### Table of formation energy, mean nearest-neighbour distance and density for crystals of space group I4/mmm that contain nitrogen

The table below lists the formation energy, mean nearest-neighbour distance and density of 8 crystals of space group I4/mmm that contain nitrogen, calculated with PBE in CP2K 2026.2. Unlike the other columns, the mean atomic mass comes straight from the formula and not from the calculations.

\begin{tabular}{lrrrr}
\hline
crystal & mean atomic mass (u) & formation energy (eV/atom) & mean nearest-neighbour distance (Å) & density (g/cm³) \\
\hline
Ti2VCN2 & 31.12 & -1.3192 & 2.0901 & 5.46 \\
Sc2AlN3 & 26.49 & -1.6473 & 2.1007 & 4.13 \\
Y2AlN3 & 41.14 & -1.3440 & 2.1259 & 5.15 \\
Y2GaN3 & 48.26 & -1.0750 & 2.2071 & 5.88 \\
Hf4WN5 & 96.78 & -1.4959 & 2.2088 & 14.28 \\
Hf5C2N3 & 95.85 & -1.6000 & 2.2424 & 13.42 \\
ZrHf4N5 & 87.52 & -1.8554 & 2.2581 & 12.40 \\
Y2InN3 & 55.78 & -1.0883 & 2.3935 & 6.43 \\
\hline
\end{tabular}

Of all crystals in the table, Y2InN3 has the largest mean nearest-neighbour distance (2.3935 Å), and Ti2VCN2 has the smallest mean nearest-neighbour distance (2.0901 Å). As a tendency, a crystal with a higher mean atomic mass also has a larger mean nearest-neighbour distance. One exception is Hf4WN5, whose mean atomic mass of 96.78 u is higher than the 55.78 u of Y2InN3, whilst its mean nearest-neighbour distance, 2.2088 Å, is smaller than 2.3935 Å.